Young's modulus and density of crystals of space group Pm-3m

Young's modulus and density, calculated with PET-MAD-S 1.6 in UPET 0.3.1, for 11 crystals of space group Pm-3m. Values are below.

| crystal | Young's modulus (GPa) | density (g/cm³) |
|---|---|---|
| CsK3F4 | 44.0 | 3.17 |
| Ca4Te3Se | 69.0 | 4.16 |
| Y4PTe3 | 71.8 | 5.78 |
| Ge3SnTe4 | 74.7 | 6.25 |
| Y4PSe3 | 86.3 | 5.48 |
| Sr3BiN | 86.4 | 5.67 |
| Y4PS3 | 117.6 | 4.66 |
| Y3PbC | 140.7 | 6.81 |
| ThSc3As4 | 147.8 | 6.02 |
| Nb4C3N | 298.0 | 7.76 |
| Hf4C3N | 419.7 | 12.93 |

Most crystals here follow one pattern. The higher the Young's modulus, the higher the density. A few break it. One case that does not fit: Y4PS3 against Y4PTe3. The Young's modulus of Y4PS3 is higher (117.6 GPa against 71.8 GPa). Its density is lower (4.66 g/cm³ against 5.78 g/cm³). Another exception: Sr3BiN against Ge3SnTe4. The Young's modulus of Sr3BiN is higher, 86.4 GPa against 74.7 GPa. Its density is still lower, 5.67 g/cm³ against 6.25 g/cm³. The 3 crystals that contain carbon average 286.1 GPa in Young's modulus. The others average 87.2 GPa.